Table of electron affinity and minimum direct gap for films with (010) faces

The following table holds results for 17 films with (010) faces, namely their electron affinity and minimum direct gap. These were computed with PBEsol in CP2K 2026.2. The crystal structures used here were relaxed beforehand with r2SCAN.

<table>
<tr><th>crystal</th><th>crystal structure</th><th>film</th><th>electron affinity (eV)</th><th>minimum direct gap (eV)</th></tr>
<tr><td>YNbO4(010)</td><td>C2/c</td><td>10.9 Å</td><td>3.705</td><td>3.5</td></tr>
<tr><td>AlGa2InP4(010)</td><td>Cm</td><td>3.9 Å</td><td>3.980</td><td>2.1</td></tr>
<tr><td>Ga4CdBi4S(010)</td><td>R3m</td><td>8.9 Å</td><td>3.829</td><td>0.6</td></tr>
<tr><td>KSeCN(010)</td><td>Pbcm</td><td>16.7 Å</td><td>1.887</td><td>3.6</td></tr>
<tr><td>Sc4InN5(010)</td><td>Immm</td><td>4.5 Å</td><td>2.996</td><td>1.0</td></tr>
<tr><td>CuAgS(010)</td><td>Pnma</td><td>4.0 Å</td><td>3.102</td><td>2.4</td></tr>
<tr><td>Li5AlO4(010)</td><td>Pmmn</td><td>12.8 Å</td><td>1.591</td><td>3.3</td></tr>
<tr><td>ScTaO4(010)</td><td>P-1</td><td>5.1 Å</td><td>1.072</td><td>2.9</td></tr>
<tr><td>TaNbO5(010)</td><td>P2_1/m</td><td>3.8 Å</td><td>4.140</td><td>2.8</td></tr>
<tr><td>MgZn2O3(010)</td><td>Imm2</td><td>14.5 Å</td><td>4.765</td><td>1.5</td></tr>
<tr><td>CsO(010)</td><td>Immm</td><td>12.7 Å</td><td>1.069</td><td>0.8</td></tr>
<tr><td>RbK2Cl3(010)</td><td>Immm</td><td>9.5 Å</td><td>1.275</td><td>4.9</td></tr>
<tr><td>YCN(010)</td><td>C2/m</td><td>9.3 Å</td><td>2.571</td><td>0.4</td></tr>
<tr><td>NbVO5(010)</td><td>Cm</td><td>9.3 Å</td><td>5.264</td><td>1.7</td></tr>
<tr><td>TaVO5(010)</td><td>P2_1/m</td><td>5.6 Å</td><td>4.931</td><td>2.2</td></tr>
<tr><td>Al2In3As3P2(010)</td><td>Cm</td><td>4.1 Å</td><td>3.617</td><td>2.0</td></tr>
<tr><td>LiHC2O2(010)</td><td>P-1</td><td>9.4 Å</td><td>3.298</td><td>3.0</td></tr>
</table>

There is no clear connection here between the minimum direct gap and the electron affinity. The minimum direct gap ranges from 0.4 eV for YCN(010) to 4.9 eV for RbK2Cl3(010).